# Table of mean nearest-neighbour distance and surface energy for films with (100) faces that contain nickel

The values in the following table are mean nearest-neighbour distance and surface energy for 16 films with (100) faces that contain nickel, all computed with PET-OMat-S in UPET 0.3.1.

```
crystal        crystal structure    film  mean nearest-neighbour distance (Å)  surface energy (J/m²)
LiNiO2(100)                 C2/m   4.7 Å                                1.853                   1.12
LaNiBN(100)               P4/nmm   7.5 Å                                1.858                   1.35
CoNiSi4(100)              P4/nmm   7.5 Å                                2.313                   1.46
NiRuSi4(100)                C2/m  18.8 Å                                2.347                   1.23
VNi2(100)                   Immm   3.7 Å                                2.358                   2.60
NiIr2Si6(100)             I4/mmm   5.9 Å                                2.373                   1.29
FeCoNi(100)                 Imm2   5.0 Å                                2.401                   2.38
FeNi(100)                   Pmmn   6.3 Å                                2.407                   2.38
NiPdGe(100)               P4/nmm   9.0 Å                                2.411                   1.44
NiIrGe2(100)              Pmn2_1   3.6 Å                                2.432                   1.05
NiCu2(100)                  Immm   5.0 Å                                2.440                   1.96
FeCo2Ni3(100)               C2/m   6.0 Å                                2.455                   2.06
NiPtGe2(100)              Pmn2_1   3.7 Å                                2.467                   0.81
Ni3Pt(100)                  C2/m   8.5 Å                                2.510                   1.85
Ni2WMo2(100)                C2/m   7.9 Å                                2.556                   2.72
NiAg2Sn(100)              Pmn2_1   9.1 Å                                2.735                   0.69
```

The highest surface energy in the table belongs to Ni2WMo2(100) (2.72 J/m²), the lowest to NiAg2Sn(100) (0.69 J/m²). There is no clear link between surface energy and mean nearest-neighbour distance in this set. The mean surface energy is 2.27 J/m² for the 3 crystals that contain iron and 1.51 J/m² for the rest.